The table below lists the formation energy and mean nearest-neighbour distance of 15 crystals of space group Cmmm, all calculated with r2SCAN in VASP 6.6.1.

```
crystal       formation energy (eV/atom)  mean nearest-neighbour distance (Å)
BiVO4                            -1.8029                                1.944
NbW7                             -0.0236                                2.742
HfSiO4                           -3.2241                                1.842
Hf2NbN3                          -1.7328                                2.203
BaSr2Zr2SnO9                     -3.2505                                2.230
NbAl3C4                           0.1171                                2.145
Ta2Se5                           -0.4795                                2.502
YSc2InN4                         -1.5368                                2.315
SrZr2SnO6                        -3.1038                                2.197
TaNbW12                          -0.0306                                2.741
Sr4TiRuO8                        -2.8958                                2.108
Zr3HfN4                          -1.9954                                2.264
ZnSn3O4                          -0.8923                                2.283
La4PtO8                          -2.9778                                2.142
Hf3SiO8                          -3.5421                                1.915
```

Of all the crystals here, Hf3SiO8 has the lowest formation energy, -3.5421 eV/atom, and NbAl3C4 the highest, 0.1171 eV/atom. On the whole, mean nearest-neighbour distance goes up with formation energy: where the formation energy is higher, the mean nearest-neighbour distance tends to be larger too. BiVO4 and BaSr2Zr2SnO9 go against this. BiVO4 has the higher formation energy of the two (-1.8029 eV/atom against -3.2505 eV/atom), yet its mean nearest-neighbour distance is smaller: 1.944 Å against 2.230 Å. The formation energy hardly differs between HfSiO4 (-3.2241 eV/atom) and BaSr2Zr2SnO9 (-3.2505 eV/atom), yet the mean nearest-neighbour distance does: 1.842 Å against 2.230 Å. The 4 crystals that contain niobium have a mean formation energy of -0.4175 eV/atom, the others one of -2.3365 eV/atom.